Calculated mean nearest-neighbour distance, density and density of states near the Fermi level for crystals that contain nickel

The table below lists the mean nearest-neighbour distance, density and density of states near the Fermi level of 12 crystals that contain nickel, all calculated with PBE in CP2K.

| crystal | mean nearest-neighbour distance (Å) | density (g/cm³) | DOS within 0.2 eV of the Fermi level (states/eV per atom) |
|---|---|---|---|
| ZrNiGe2 (Immm) | 2.4826 | 7.1 | 0.56 |
| NbNiSi (half-Heusler) | 2.4583 | 6.5 | 0.96 |
| NiCu2Ir (Cm) | 2.5189 | 12.5 | 1.13 |
| ZnAlNi6C2 (P4/mmm) | 2.0387 | 7.2 | 0.55 |
| NiAuSb2 (P-3m1) | 2.7055 | 9.8 | 0.46 |
| Al2Ni2CuAg (Amm2) | 2.4553 | 6.1 | 0.39 |
| YNi2Ge2 (I4/mmm) | 2.5244 | 7.1 | 0.68 |
| NiW2 (fluorite) | 2.4968 | 14.8 | 1.26 |
| Nb3Ni (Cu3Au type) | 2.8611 | 8.5 | 1.46 |
| Ni3PtSi4 (Amm2) | 2.3612 | 8.0 | 0.28 |
| CoNiSi4 (R-3m) | 2.3112 | 4.9 | 0.20 |
| NiPdSi (P-62m) | 2.3817 | 8.3 | 0.25 |

The mean nearest-neighbour distance is largest for Nb3Ni, at 2.8611 Å, and smallest for ZnAlNi6C2, at 2.0387 Å. In most cases, the crystal with the larger mean nearest-neighbour distance also has the higher density of states near the Fermi level. The tendency does not hold for NiAuSb2 and NbNiSi. The mean nearest-neighbour distance of NiAuSb2 is larger, 2.7055 Å against 2.4583 Å, but its density of states near the Fermi level, 0.46 states/eV per atom, is lower than that of NbNiSi, 0.96 states/eV per atom. NiPdSi and ZnAlNi6C2 likewise do not follow the pattern, because NiPdSi combines the larger mean nearest-neighbour distance (2.3817 Å versus 2.0387 Å) with a density of states near the Fermi level that is lower (0.25 states/eV per atom versus 0.55 states/eV per atom). Compare YNi2Ge2 and NiW2. The mean nearest-neighbour distance hardly differs (2.5244 Å against 2.4968 Å), while the density of states near the Fermi level differs clearly (0.68 states/eV per atom against 1.26 states/eV per atom).